The table lists the maximum atomic spin moments of 12 crystals that contain cobalt, as calculated with r2SCAN in the unnamed code. The crystal structures had been relaxed with PBEsol before these calculations. No calculation is needed for the mean atomic mass, which is given by the formula.

| crystal | max. spin moment of an atom (μB) | mean atomic mass (u) |
|---|---|---|
| MnCoIr (Imma) | 4.0 | 102.03 |
| Fe3Co5Pt8 (Amm2) | 3.3 | 126.43 |
| MnCo2Si (Heusler) | 3.1 | 50.22 |
| FeCoB (Ima2) | 2.4 | 41.86 |
| Mg3CoO4 (Pm) | 2.4 | 24.48 |
| FeCoB (Fmmm) | 2.3 | 41.86 |
| Co2CuAg2Ir7 (Pm) | 2.0 | 145.22 |
| Co2Cu4Pt (R3m) | 2.0 | 81.02 |
| TiCo2Cu (P3m1) | 1.9 | 57.32 |
| CoCu2 (C2/m) | 1.8 | 62.01 |
| CoCuAgMo (F-43m) | 1.7 | 81.57 |
| Co8Si3Ge (Pm) | 1.1 | 52.36 |

For MnCoIr, a maximum atomic spin moment of 4.0 μB is calculated, which is the largest in the table. The smallest maximum atomic spin moment is that of Co8Si3Ge, 1.1 μB. Between mean atomic mass and maximum atomic spin moment, no clear connection can be made out for these crystals. Among the listed crystals, 5 contain copper. Their mean maximum atomic spin moment is 1.9 μB, against 2.7 μB for the others.